Surface energy and mean nearest-neighbour distance of films that contain magnesium

For 13 films that contain magnesium I computed the surface energy and mean nearest-neighbour distance with PET-OMAD-S in UPET, and the results are collected in the table below.

| crystal | crystal structure | film | surface energy (J/m²) | mean nearest-neighbour distance (Å) |
|---|---|---|---|---|
| Mg5In(10-10) | P-62m | 14.4 Å | 0.73 | 3.11 |
| CaMgSi(010) | Pnma | 11.0 Å | 1.04 | 2.79 |
| MgZnSe2(11-20) | R3m | 8.2 Å | 0.41 | 2.43 |
| Mg2SeS(11-20) | P3m1 | 6.2 Å | 0.52 | 2.43 |
| MgS(11-20) | wurtzite | 6.0 Å | 0.60 | 2.39 |
| MgBe2As2(11-20) | P-3m1 | 7.5 Å | 0.81 | 2.32 |
| MgO(001) | rock salt | 17.0 Å | 0.96 | 2.10 |
| Mg2ZnO3(001) | Immm | 18.1 Å | 2.16 | 2.07 |
| MgZn3O4(11-20) | R-3m | 4.6 Å | 1.85 | 2.02 |
| MgHfN2(110) | I-42d | 6.9 Å | 1.81 | 2.01 |
| Mg3ZnO4(11-20) | R-3m | 6.0 Å | 2.05 | 2.00 |
| MgZn2CdO4(010) | Amm2 | 11.8 Å | 2.43 | 1.94 |
| MgNiO3(0001) | R-3 | 4.5 Å | 1.10 | 1.87 |

As a rough rule in this table, the mean nearest-neighbour distance is smaller for crystals whose surface energy is higher, although not every pair follows it. One pair that goes against the trend is Mg2ZnO3(001) and MgNiO3(0001). The surface energy is 2.16 J/m² for Mg2ZnO3(001) and 1.10 J/m² for MgNiO3(0001), while the mean nearest-neighbour distance is 2.07 Å and 1.87 Å, so the mean nearest-neighbour distance of Mg2ZnO3(001) is larger despite its higher surface energy. MgZn2CdO4(010) has the highest surface energy in the table at 2.43 J/m², while MgZnSe2(11-20) has the lowest at 0.41 J/m². Averaged over the 6 entries that contain oxygen, the surface energy is 1.76 J/m², while the remaining crystals average 0.85 J/m².